# Calculated band gaps of crystals that contain yttrium

For 8 crystals that contain yttrium, the table gives the band gaps as calculated with LDA in GPAW. Before these calculations, the structures were relaxed with r2SCAN. Unlike the other columns, the mean atomic mass is fixed by the formula alone.

```
crystal,structure,mean atomic mass (u),band gap (eV)
YAl2GaO6,R3,30.86,4.051
Y4SiO8,C2/m,39.36,3.373
La2YAlO6,P-6m2,48.97,3.356
Y3ScIn2N6,Pmmm,52.11,0.330
YSc4In3N8,Pm,45.33,0.881
YScNb2O8,P2,37.31,3.518
CsYHgSe3,Cmcm,109.89,1.295
Y2TaP3O,Immm,66.81,0.000
```

At the extremes of band gap stand YAl2GaO6 with 4.051 eV and Y2TaP3O with 0.000 eV. The mean atomic mass and the band gap tend to move in opposite directions across the table. The tendency does not hold for CsYHgSe3 and Y3ScIn2N6: the mean atomic mass of CsYHgSe3 is higher (109.89 u against 52.11 u), but its band gap, 1.295 eV, is larger than that of Y3ScIn2N6, 0.330 eV. Averaged over the 5 crystals that contain oxygen, the band gap is 2.860 eV, against 0.835 eV for the rest.